**Results for crystals that contain hafnium: minimum optical phonon frequency and elastic constant C13**

The minimum optical phonon frequency and elastic constant C13 of 10 crystals that contain hafnium were computed in SevenNet at the SevenNet-l3i5+D3(BJ) level and are listed here. Of the quantities shown, the mean atomic mass is the one set by the formula alone.

<table>
<tr><th>crystal</th><th>mean atomic mass (u)</th><th>min. optical phonon at Γ (cm⁻¹)</th><th>C13 (GPa)</th></tr>
<tr><td>Ba2Hf7Se16 (R-3)</td><td>111.51</td><td>41.8</td><td>45.3</td></tr>
<tr><td>Cs2HfI3Cl3 (R3m)</td><td>103.48</td><td>16.8</td><td>7.3</td></tr>
<tr><td>HfSeS (P3m1)</td><td>96.51</td><td>114.3</td><td>17.5</td></tr>
<tr><td>MgHf2CdO6 (R3)</td><td>58.97</td><td>106.3</td><td>84.4</td></tr>
<tr><td>HfSiC2 (R3m)</td><td>57.65</td><td>21.5</td><td>90.0</td></tr>
<tr><td>HfZn2GeO6 (R3)</td><td>47.79</td><td>85.9</td><td>133.7</td></tr>
<tr><td>HfGe5N8 (I-4)</td><td>46.69</td><td>41.4</td><td>142.1</td></tr>
<tr><td>HfTiZn2O6 (R3)</td><td>45.31</td><td>92.2</td><td>133.2</td></tr>
<tr><td>ZrHfGe2O8 (I-4)</td><td>45.25</td><td>142.1</td><td>144.7</td></tr>
<tr><td>HfSi5C6 (P3m1)</td><td>32.58</td><td>50.5</td><td>96.5</td></tr>
</table>

Crystals with a higher elastic constant C13 mostly have a lower mean atomic mass. The tendency fails for HfGe5N8 and HfSi5C6. Although HfGe5N8 has the higher elastic constant C13, 142.1 GPa against 96.5 GPa, its mean atomic mass of 46.69 u is higher than the 32.58 u of HfSi5C6.